# Young's modulus and lattice thermal conductivity at 300 K of crystals of space group Imm2 that contain phosphorus

Listed below are 8 crystals of space group Imm2 that contain phosphorus. Their Young's modulus and lattice thermal conductivity at 300 K were calculated in UPET with PET-OMat-S+D3(BJ).

```
crystal    Young's modulus (GPa)  lattice thermal conductivity at 300 K (W/(m K))
Al2InAsP2                   97.9                                            23.41
Al2InP2N                   126.0                                            25.44
Al5AsP4                    114.3                                            40.88
In5AsP4                     76.3                                            32.07
CuSi2P3                    133.9                                            21.01
Al2InSbP2                   79.4                                            12.95
Ga5AsP4                    119.7                                            41.28
AuSi2P3                    117.7                                             9.16
```

Between lattice thermal conductivity at 300 K and Young's modulus there is no clear trend in these data. Crystals that contain indium (4 of them) average 94.9 GPa in Young's modulus, against 121.4 GPa for the others.